## Distance to the site's neighbours and substitution energy across magnesium-doped crystals that contain phosphorus

Let me start with what is in the table: 10 magnesium-doped crystals that contain phosphorus and their distance to the site's neighbours and substitution energy, each value from a VASP 6.6.1 calculation with PBEsol.

| crystal | crystal structure | defect | mean distance to neighbours (Å) | substitution energy (eV) |
|---|---|---|---|---|
| Al2AsP | R3m | Mg-doped, cell of 28 atoms | 2.527 | 0.9 |
| GaBP2 | P3m1 | Mg-doped, cell of 36 atoms | 2.362 | 0.6 |
| AlGaSbP | R3m | Mg-doped, cell of 28 atoms | 2.627 | 0.5 |
| Al2In2PN3 | Pmm2 | Mg-doped, cell of 32 atoms | 2.097 | 0.4 |
| Al3InAs3P | Cm | Mg-doped, cell of 32 atoms | 2.565 | 0.3 |
| AlGa2In2P5 | R3m | Mg-doped, cell of 30 atoms | 2.467 | 0.1 |
| In2AsP | R3m | Mg-doped, cell of 28 atoms | 2.555 | 0.1 |
| GaIn3P4 | Pmm2 | Mg-doped, +1.5% biaxial strain in the (001) plane, cell of 32 atoms | 2.528 | 0.1 |
| Au2PbP2 | Cmcm | Mg-doped, cell of 30 atoms | 2.509 | -0.1 |
| CdGeP2 | I-42d | Mg-doped, cell of 32 atoms | 2.521 | -0.8 |

Knowing the substitution energy of one of these crystals wouldn't let us guess its distance to the site's neighbours with any confidence. Of all the crystals here, Mg-doped AlGaSbP gives the largest distance to the site's neighbours, 2.627 Å, and Mg-doped Al2In2PN3 the smallest distance to the site's neighbours, 2.097 Å. Energies of the defects are for atoms exchanged with the pure elements, and the defects are neutral.